### A table of minimum direct gap, elastic constant C11 and shear modulus for crystals that contain scandium

The table below lists the minimum direct gap, elastic constant C11 and shear modulus of 7 crystals that contain scandium, all calculated with AM05 in SIESTA 5.4.2.

| crystal | structure | minimum direct gap (eV) | C11 (GPa) | shear modulus (GPa) |
|---|---|---|---|---|
| ScAlN2 | P4/mmm | 0.573 | 485.4 | 179.6 |
| ScAlN2 | R-3m | 2.510 | 471.0 | 166.2 |
| ScGaN2 | R-3m | 2.846 | 422.1 | 112.7 |
| Ba2ScTaO6 | P4/mmm | 1.139 | 333.0 | 104.5 |
| Sc2SeO2 | I4/mmm | 2.001 | 237.0 | 33.4 |
| KMgScN2 | P-4m2 | 2.522 | 125.4 | 22.7 |
| Rb2ScInSe4 | I-42m | 2.226 | 35.4 | 11.1 |

Ordered by elastic constant C11, the crystals fall in exactly the same sequence as when ordered by shear modulus, without a single exception. ScAlN2 (P4/mmm) has the highest elastic constant C11 in the table, 485.4 GPa, while Rb2ScInSe4 has the lowest, 35.4 GPa. The mean elastic constant C11 reaches 376.0 GPa in the 4 crystals that contain nitrogen and 201.8 GPa in the remaining crystals.